### Band gap and effective electron mass of crystals of space group P3m1

This table contains calculated values of band gap and effective electron mass for 13 crystals of space group P3m1. All calculations were done in VASP using PBE. These results do not indicate whether every listed crystal can be made. Some of the crystals exist only on paper.

```
crystal,band gap (eV),electron mass (mₑ)
Cd6SeS5,0.687,0.10
Zn5HgS6,0.887,0.14
AlIn3P4,0.929,0.09
Pb3SeS2,0.984,0.43
Zn5BeTeS5,1.055,0.18
Pb2TeSe,1.121,0.74
CdPbS2,1.261,0.42
Mg8TeSe3S4,1.286,0.23
ScBiO3,1.302,0.32
GeSnC2,1.309,0.14
Mg5PbTe5Se,1.508,0.82
Mg5PbSe6,1.593,0.99
ZrSi2GeO8,3.918,0.68
```

The effective electron mass ranges from 0.09 mₑ for AlIn3P4 to 0.99 mₑ for Mg5PbSe6. There is a tendency for the effective electron mass to be larger in crystals whose band gap is larger.

GeSnC2 has a larger band gap than Pb3SeS2 (1.309 eV against 0.984 eV), but its effective electron mass is smaller (0.14 mₑ against 0.43 mₑ). The 5 crystals that contain lead have a mean effective electron mass of 0.68 mₑ. For the others, the mean is 0.24 mₑ.